# Debye temperature, volume per atom, elastic constant C44 and lattice thermal conductivity at 300 K of crystals that contain phosphorus

The table lists the Debye temperature, volume per atom, elastic constant C44 and lattice thermal conductivity at 300 K of 8 crystals that contain phosphorus, calculated with PET-MAD-S 1.6 in UPET.

```
crystal        structure  elastic Debye temperature (K)  volume per atom (Å³)  C44 (GPa)  lattice thermal conductivity at 300 K (W/(m K))
Al3In2As3P2          R3m                         336.99                24.028       31.4                                             21.9
InSiP                R3m                         349.06                23.735       31.7                                             34.3
Ga5SbAsP3            R3m                         349.79                22.328       38.2                                             21.2
Al2InAsP2           P3m1                         368.70                23.005       33.1                                             24.7
AlInP2             P-4m2                         369.50                22.966       48.8                                             33.8
GaAlP2             P-4m2                         467.33                20.393       62.8                                             48.8
Al4AsP3              R3m                         489.40                21.099       40.0                                             59.8
AlP          zinc blende                         544.91                20.524       62.5                                            116.2
```

The elastic constant C44 ranges from 31.4 GPa for Al3In2As3P2 to 62.8 GPa for GaAlP2. There is a tendency for the elastic constant C44 to be lower when the volume per atom is larger. AlInP2 and Ga5SbAsP3 go against this tendency. AlInP2 has the larger volume per atom (22.966 Å³ against 22.328 Å³), yet its elastic constant C44 is higher: 48.8 GPa against 38.2 GPa. The 4 crystals that contain arsenic have a mean elastic constant C44 of 35.7 GPa, the others a mean of 51.4 GPa. Al2InAsP2 and AlInP2 share almost the same volume per atom (23.005 Å³ and 22.966 Å³). The elastic constant C44 still differs clearly, 33.1 GPa for Al2InAsP2 against 48.8 GPa for AlInP2.